### Oxygen interstitials compared by gap between filled and empty levels and defect formation energy

Listed below are 13 oxygen interstitials with their gap between filled and empty levels and defect formation energy, each worked out in SIESTA with PBEsol.

<table>
<tr><th>crystal</th><th>crystal structure</th><th>defect</th><th>gap between filled and empty levels (eV)</th><th>defect formation energy (eV)</th></tr>
<tr><td>Si</td><td>Ia-3</td><td>O interstitial, cell of 33 atoms</td><td>0.0</td><td>-2.86</td></tr>
<tr><td>MgZn2CdO4</td><td>P3m1</td><td>O interstitial, cell of 33 atoms</td><td>0.6</td><td>1.34</td></tr>
<tr><td>CdPbSeS</td><td>R3m</td><td>O interstitial, cell of 29 atoms</td><td>0.7</td><td>-0.56</td></tr>
<tr><td>SnO2</td><td>P4_2/mnm</td><td>O interstitial, cell of 25 atoms</td><td>0.7</td><td>4.63</td></tr>
<tr><td>AlP</td><td>Imm2</td><td>O interstitial, −1% biaxial strain in the (110) plane, cell of 33 atoms</td><td>1.2</td><td>-1.53</td></tr>
<tr><td>SiGeSn2O8</td><td>Cmm2</td><td>O interstitial, cell of 49 atoms</td><td>1.4</td><td>2.50</td></tr>
<tr><td>MgGaInO4</td><td>R3m</td><td>O interstitial, cell of 29 atoms</td><td>1.5</td><td>1.54</td></tr>
<tr><td>NbPO5</td><td>P4/nmm</td><td>O interstitial, cell of 29 atoms</td><td>1.9</td><td>1.27</td></tr>
<tr><td>CaSeO4</td><td>P6_222</td><td>O interstitial, cell of 37 atoms</td><td>2.2</td><td>1.65</td></tr>
<tr><td>Y2TaNbO8</td><td>C2</td><td>O interstitial, cell of 25 atoms</td><td>3.2</td><td>1.17</td></tr>
<tr><td>Ca6HfO8</td><td>Fm-3m</td><td>O interstitial, cell of 31 atoms</td><td>3.5</td><td>0.61</td></tr>
<tr><td>ZrHfSi2O8</td><td>I-4m2</td><td>O interstitial, cell of 37 atoms</td><td>3.6</td><td>2.04</td></tr>
<tr><td>LaYTa2O8</td><td>P2</td><td>O interstitial, cell of 25 atoms</td><td>3.7</td><td>0.76</td></tr>
</table>

Looking down the gap between filled and empty levels column, the largest value belongs to the O interstitial in LaYTa2O8 (3.7 eV) and the smallest to the O interstitial in Si (0.0 eV). For these crystals, the defect formation energy and the gap between filled and empty levels appear to vary independently of each other. Each defect is neutral, and its energy assumes that atoms are exchanged with the pure elements.